# Phosphorus vacancies: maximum shift of a host atom and outward shift of the neighbours

This table gives the maximum shift of a host atom and outward shift of the neighbours of 10 phosphorus vacancies. The figures were calculated, using SevenNet-0 within SevenNet.

\begin{tabular}{lrrrr}
\hline
crystal & crystal structure & defect & max. shift of a host atom (Å) & mean outward shift of neighbours (Å) \\
\hline
InB2AsP2 & I-4m2 & P vacancy, cell of 29 atoms & 0.51 & 0.27 \\
Hf2Si2PI & P4mm & P vacancy, cell of 23 atoms & 0.11 & 0.10 \\
TaNb6P7 & P-6m2 & P vacancy (site 1 of 4), cell of 41 atoms & 0.04 & 0.00 \\
TaNb3P4 & Pmm2 & P vacancy (site 2 of 4), cell of 31 atoms & 0.05 & -0.03 \\
TaWMo4P6 & Pmm2 & P vacancy (site 2 of 4), cell of 23 atoms & 0.06 & -0.04 \\
AlGa5As2P4 & P3m1 & P vacancy (site 3 of 4), cell of 35 atoms & 0.24 & -0.17 \\
AlInP2 & R3m & P vacancy (next to 3 Al and 1 In), cell of 27 atoms & 1.40 & -0.23 \\
AlGa4In2P7 & Imm2 & P vacancy (site 4 of 7), cell of 27 atoms & 0.96 & -0.25 \\
Al2AsP & Cm & P vacancy (site 3 of 3), cell of 35 atoms & 0.54 & -0.34 \\
AlIn5Sb2P4 & P3m1 & P vacancy (site 1 of 4), cell of 35 atoms & 1.50 & -0.43 \\
\hline
\end{tabular}

The largest outward shift of the neighbours in the table belongs to the P vacancy in InB2AsP2, at 0.27 Å, and the smallest to the P vacancy in AlIn5Sb2P4, at -0.43 Å. As a general trend, a crystal with a larger maximum shift of a host atom tends to have a smaller outward shift of the neighbours. One case running against this is the P vacancy in InB2AsP2, whose maximum shift of a host atom (0.51 Å) exceeds that of the P vacancy in TaNb3P4 (0.05 Å) while its outward shift of the neighbours (0.27 Å) is larger than that of the P vacancy in TaNb3P4 (-0.03 Å). Compare also the P vacancy in AlInP2 with the P vacancy in Al2AsP. Of the two, the P vacancy in AlInP2 has the larger maximum shift of a host atom, 1.40 Å as opposed to 0.54 Å, and yet the larger outward shift of the neighbours, -0.23 Å as opposed to -0.34 Å. Averaged over the 5 crystals that contain aluminium, the outward shift of the neighbours is -0.28 Å. For the remaining crystals it is 0.06 Å.